Table of volume per atom and density for crystals that contain vanadium

The table lists the volume per atom and density of 10 crystals that contain vanadium, calculated with PBEsol in SIESTA. The column of mean atomic mass is obtained directly from the composition.

```
crystal            mean atomic mass (u)  volume per atom (Å³)  density (g/cm³)
TaVN2 (Imm2)                      64.98                   9.6            11.20
VW2Mo3C6 (P3m1)                   64.88                  10.1            10.69
V2N (rutile)                      38.63                  10.5             6.12
TiVSi2 (P2_1/m)                   38.74                  13.7             4.68
TaVRu2 (P4/mmm)                  108.51                  14.4            12.55
VAl3 (I4/mmm)                     32.97                  14.5             3.79
VAlMo (I4mm)                      57.96                  14.6             6.59
NbV2W3 (Cmmm)                    124.38                  15.2            13.63
ZrHfVRe3 (P6_3mc)                146.55                  16.7            14.56
Li2VCuS4 (P-42m)                  32.08                  23.3             2.29
```

No clear relation between volume per atom and density appears in this table. Dividing the mean atomic mass in u by the volume per atom in Å³ and multiplying by 1.6605 yields the density in g/cm³.

The volume per atom is largest for Li2VCuS4 and smallest for TaVN2, at 23.3 Å³ and 9.6 Å³ respectively. Similar volume per atom does not imply similar density: TaVRu2 and VAlMo have values of volume per atom of 14.4 Å³ and 14.6 Å³, yet values of density of 12.55 g/cm³ and 6.59 g/cm³.